**Calculated outward shift of the neighbours, density of states near the Fermi level and maximum shift of a host atom for point defects in crystals that contain arsenic**

This table covers 9 point defects in crystals that contain arsenic. Their outward shift of the neighbours, density of states near the Fermi level and maximum shift of a host atom come from r2SCAN calculations run in VASP.

```json
[
  {"crystal": "GaIn2SbAs2", "crystal structure": "P3m1", "defect": "Sb vacancy, cell of 23 atoms", "mean outward shift of neighbours (Å)": -0.3, "DOS within 0.4 eV of the Fermi level (states/eV per atom)": 0.135, "max. shift of a host atom (Å)": 0.501},
  {"crystal": "Al4Ga2As3N3", "crystal structure": "P3m1", "defect": "As-on-N antisite (next to 4 Al), cell of 36 atoms", "mean outward shift of neighbours (Å)": 0.4, "DOS within 0.4 eV of the Fermi level (states/eV per atom)": 0.061, "max. shift of a host atom (Å)": 0.488},
  {"crystal": "B4AsN3", "crystal structure": "Pmm2", "defect": "As vacancy, cell of 31 atoms", "mean outward shift of neighbours (Å)": -0.1, "DOS within 0.4 eV of the Fermi level (states/eV per atom)": 0.075, "max. shift of a host atom (Å)": 0.486},
  {"crystal": "GaBAsP", "crystal structure": "P3m1", "defect": "As-on-B antisite, cell of 36 atoms", "mean outward shift of neighbours (Å)": 0.4, "DOS within 0.4 eV of the Fermi level (states/eV per atom)": 0.070, "max. shift of a host atom (Å)": 0.426},
  {"crystal": "In3AsPN", "crystal structure": "P3m1", "defect": "As vacancy, cell of 23 atoms", "mean outward shift of neighbours (Å)": -0.2, "DOS within 0.4 eV of the Fermi level (states/eV per atom)": 0.136, "max. shift of a host atom (Å)": 0.318},
  {"crystal": "Sr2Sc2As2C", "crystal structure": "P-6m2", "defect": "C vacancy, cell of 27 atoms", "mean outward shift of neighbours (Å)": 0.3, "DOS within 0.4 eV of the Fermi level (states/eV per atom)": 0.401, "max. shift of a host atom (Å)": 0.289},
  {"crystal": "NiAs", "crystal structure": "NiAs type", "defect": "As vacancy, cell of 31 atoms", "mean outward shift of neighbours (Å)": 0.1, "DOS within 0.4 eV of the Fermi level (states/eV per atom)": 0.536, "max. shift of a host atom (Å)": 0.143},
  {"crystal": "Ti4AlAsC2", "crystal structure": "P-6m2", "defect": "Al vacancy, cell of 31 atoms", "mean outward shift of neighbours (Å)": 0.0, "DOS within 0.4 eV of the Fermi level (states/eV per atom)": 0.553, "max. shift of a host atom (Å)": 0.069},
  {"crystal": "Nb2AsC", "crystal structure": "P6_3/mmc", "defect": "C vacancy, cell of 31 atoms", "mean outward shift of neighbours (Å)": 0.0, "DOS within 0.4 eV of the Fermi level (states/eV per atom)": 0.328, "max. shift of a host atom (Å)": 0.037}
]
```

- Crystals with a larger maximum shift of a host atom mostly have a lower density of states near the Fermi level.
- Compare the Sb vacancy in GaIn2SbAs2 with the As-on-B antisite in GaBAsP: the maximum shift of a host atom is 0.501 Å against 0.426 Å, while the density of states near the Fermi level is 0.135 states/eV per atom against 0.070 states/eV per atom, so the Sb vacancy in GaIn2SbAs2 has the higher density of states near the Fermi level despite the larger maximum shift of a host atom.
- Of the crystals listed, 3 contain carbon. Their mean maximum shift of a host atom is 0.132 Å, while that of the others is 0.394 Å.